**Crystals that contain fluorine: Poisson's ratio, volume per atom and Debye temperature**

We calculated the Poisson's ratio, volume per atom and Debye temperature of 6 crystals that contain fluorine. The method was PET-OMat-S, and the program was UPET. Unlike the other columns, the mean atomic mass is not computed. It is fixed by the composition.

| crystal | structure | Poisson's ratio | volume per atom (Å³) | mean atomic mass (u) | elastic Debye temperature (K) |
|---|---|---|---|---|---|
| BaClF | P4/nmm | 0.31 | 24.317 | 63.9 | 234 |
| CsSnF3 | cubic perovskite | 0.32 | 22.154 | 61.7 | 228 |
| Cs2ZrNi3F12 | R-3m | 0.26 | 17.091 | 42.3 | 318 |
| K2InCoF6 | Fm-3m | 0.33 | 16.294 | 36.6 | 321 |
| BaCoF6 | R-3m | 0.33 | 14.276 | 38.8 | 271 |
| MnF2 | P4_2/mnm | 0.34 | 13.806 | 31.0 | 388 |

- Debye temperature and mean atomic mass tend to move in opposite directions. Where the Debye temperature is higher, the mean atomic mass is usually lower.
- The trend does not hold for BaClF and CsSnF3. BaClF has a higher Debye temperature than CsSnF3 (234 K and 228 K). Its mean atomic mass of 63.9 u is still higher than the 61.7 u of CsSnF3.
- Of all crystals listed, MnF2 has the highest Debye temperature (388 K). CsSnF3 has the lowest Debye temperature (228 K).